**Net spin moment per atom, density and mean nearest-neighbour distance of crystals that contain ruthenium: calculated values**

The net spin moment per atom, density and mean nearest-neighbour distance of 8 crystals that contain ruthenium are given below. These values come from calculations with PBE in VASP.

```
crystal     structure  net moment per atom (μB)  density (g/cm³)  mean nearest-neighbour distance (Å)
Ni9PtRu2       P4/mmm                     0.644           10.744                               2.5357
NiPt2RuSi4         Pm                     0.031            9.664                               2.4000
Fe3RuSn4           R3                     0.627            9.180                               2.6362
CoPtRu2Si4         Pm                     0.042            8.720                               2.3817
CoRuH3           Cmcm                     0.429            7.816                               1.6851
Ba2RuPbO6        C2/m                     0.174            7.482                               2.2203
NaRuO2           R-3m                     0.250            5.832                               2.1700
KRuO4          I4_1/a                     0.167            3.128                               1.9277
```

Sorting by the density does not put the net spin moment per atom in any clear order. The two quantities appear unrelated here. Of all the crystals, Ni9PtRu2 has the largest net spin moment per atom, with 0.644 μB. At the other end stands NiPt2RuSi4, with 0.031 μB.